### Table of minimum direct gaps for crystals of space group Pmm2

Calculations with HSEsol in VASP give the minimum direct gaps of the 10 crystals of space group Pmm2 shown in the table. Before these calculations, the structures were relaxed with PBE. Mean atomic mass is fixed by the formula and needs no calculation.

```
crystal	minimum direct gap (eV)	mean atomic mass (u)
CaTi2PbO6	4.3	43.9
Ba3ZrTi2O9	4.0	49.5
Sr2ScTaO6	3.0	49.7
Ba2ScTaO6	2.8	59.7
TiSnPb2O6	3.0	67.7
ScTaPb2O6	3.7	73.6
HfTiPb2O6	3.7	73.7
SrHgPCl	1.4	88.7
SrHgPBr	1.6	99.8
SrHgPI	1.6	111.5
```

- In most cases the minimum direct gap is smaller where the mean atomic mass is higher.
- The tendency does not hold for HfTiPb2O6 and Ba2ScTaO6: the mean atomic mass of HfTiPb2O6 is higher (73.7 u against 59.7 u), while its minimum direct gap is larger (3.7 eV against 2.8 eV).
- The tendency likewise fails for ScTaPb2O6 and Sr2ScTaO6, since ScTaPb2O6 combines the higher mean atomic mass, 73.6 u against 49.7 u, with a larger minimum direct gap, 3.7 eV against 3.0 eV.
- Among these crystals the minimum direct gap is largest for CaTi2PbO6 (4.3 eV) and smallest for SrHgPCl (1.4 eV).